# Films that contain gallium: surface energy, electron affinity and ionisation energy

The 11 films that contain gallium in the table below were treated with PBEsol in the unnamed plane-wave code, and their calculated surface energy, electron affinity and ionisation energy are listed.

```json
[
  {"crystal": "GaAlAs2(110)", "crystal structure": "I-42d", "film": "14.0 Å", "surface energy (J/m²)": 0.77, "electron affinity (eV)": 4.42, "ionisation energy (eV)": 5.13},
  {"crystal": "TaGaO4(010)", "crystal structure": "P2/c", "film": "16.7 Å", "surface energy (J/m²)": 1.39, "electron affinity (eV)": 4.31, "ionisation energy (eV)": 7.60},
  {"crystal": "Al2GaIn2P5(11-20)", "crystal structure": "R3m", "film": "8.0 Å", "surface energy (J/m²)": 0.77, "electron affinity (eV)": 4.21, "ionisation energy (eV)": 5.48},
  {"crystal": "Ga2GeTe(110)", "crystal structure": "I-42d", "film": "12.6 Å", "surface energy (J/m²)": 0.59, "electron affinity (eV)": 4.07, "ionisation energy (eV)": 4.58},
  {"crystal": "GaInSb2(11-20)", "crystal structure": "R3m", "film": "8.9 Å", "surface energy (J/m²)": 0.45, "electron affinity (eV)": 3.98, "ionisation energy (eV)": 4.60},
  {"crystal": "ScGaO3(11-20)", "crystal structure": "R3c", "film": "7.7 Å", "surface energy (J/m²)": 1.37, "electron affinity (eV)": 3.86, "ionisation energy (eV)": 6.73},
  {"crystal": "Al4GaAs5(010)", "crystal structure": "Cm", "film": "4.0 Å", "surface energy (J/m²)": 0.65, "electron affinity (eV)": 3.80, "ionisation energy (eV)": 5.58},
  {"crystal": "ZnGaAgSe3(010)", "crystal structure": "Cm", "film": "4.0 Å", "surface energy (J/m²)": 0.29, "electron affinity (eV)": 3.68, "ionisation energy (eV)": 5.50},
  {"crystal": "AlGaIn3As5(010)", "crystal structure": "Cm", "film": "4.2 Å", "surface energy (J/m²)": 0.51, "electron affinity (eV)": 3.64, "ionisation energy (eV)": 5.23},
  {"crystal": "ScGa3C3(11-20)", "crystal structure": "P-6m2", "film": "6.9 Å", "surface energy (J/m²)": 0.24, "electron affinity (eV)": 3.49, "ionisation energy (eV)": 3.81},
  {"crystal": "RbGaSbH(11-20)", "crystal structure": "P3m1", "film": "10.9 Å", "surface energy (J/m²)": 0.41, "electron affinity (eV)": 2.68, "ionisation energy (eV)": 4.11}
]
```

In general, the electron affinity tends to be larger where the surface energy is higher. This tendency is not without exceptions. ScGaO3(11-20) has a higher surface energy than Ga2GeTe(110) (1.37 J/m² against 0.59 J/m²), yet its electron affinity is smaller (3.86 eV against 4.07 eV). The same holds for Al4GaAs5(010) relative to GaInSb2(11-20). Although the surface energy of Al4GaAs5(010) (0.65 J/m²) is higher than that of GaInSb2(11-20) (0.45 J/m²), the electron affinity of Al4GaAs5(010) (3.80 eV) is smaller than that of GaInSb2(11-20) (3.98 eV). The highest surface energy in the table is that of TaGaO4(010) (1.39 J/m²), and the lowest is that of ScGa3C3(11-20) (0.24 J/m²).